### Table of distance to the site's neighbours and change in volume per atom for point defects in crystals that contain silicon

Below are the calculated distance to the site's neighbours and change in volume per atom of 18 point defects in crystals that contain silicon. All values come from PBEsol calculations in GPAW.

| crystal | crystal structure | defect | mean distance to neighbours (Å) | change in volume (%) |
|---|---|---|---|---|
| Ta2Si | I4/mcm | 6.25% Hf | 3.03 | 0.78 |
| ZrSiS | P4/nmm | Zn-doped, cell of 24 atoms | 2.65 | 0.04 |
| HfTi3Si4 | Pm | 12.5% As | 2.62 | 0.74 |
| Si2Ge3Sn | Imm2 | Ta-doped, cell of 30 atoms | 2.54 | -1.48 |
| SiGe2Sn | Pmm2 | 25% P | 2.54 | 0.34 |
| Si3Ge2Sn | P3m1 | As-doped, cell of 36 atoms | 2.54 | 0.35 |
| SiGe | P6_3mc | In-doped, cell of 32 atoms | 2.53 | 1.74 |
| Si2Ge | P3m1 | As-doped, cell of 48 atoms | 2.47 | 0.17 |
| Si5Ge | Cm | As-doped, cell of 36 atoms | 2.44 | 0.29 |
| Si3Ge2C | I-4m2 | 16.7% Al | 2.40 | 1.02 |
| Si | R-3m | 6.25% P, −2% biaxial strain in the (111) plane | 2.34 | -0.23 |
| Si3Ge2 | C2/m | 16.7% Co | 2.34 | -13.93 |
| MoSiC2 | P-4m2 | In-doped, cell of 32 atoms | 2.21 | 1.23 |
| Si3GeC2 | P3m1 | As-doped, cell of 24 atoms | 2.07 | 0.73 |
| Si15Ge | P3m1 | B-doped, cell of 48 atoms | 2.07 | -1.96 |
| Si3GeSnC3 | P3m1 | 16.7% N | 2.05 | 1.03 |
| Si4SnC5 | P3m1 | N-doped, cell of 40 atoms | 1.95 | -0.23 |
| SiGeO4 | Cmmm | 25% N, +1% biaxial strain in the (001) plane | 1.87 | 2.16 |

The largest distance to the site's neighbours belongs to Ta2Si with 6.25% Hf (3.03 Å). The smallest belongs to SiGeO4 with 25% N (1.87 Å). Within this set, knowing the change in volume per atom of a crystal says little about its distance to the site's neighbours. For HfTi3Si4 with 12.5% As and As-doped Si3GeC2, the change in volume per atom is 0.74 % and 0.73 %, nearly the same, whereas the distance to the site's neighbours is 2.62 Å and 2.07 Å.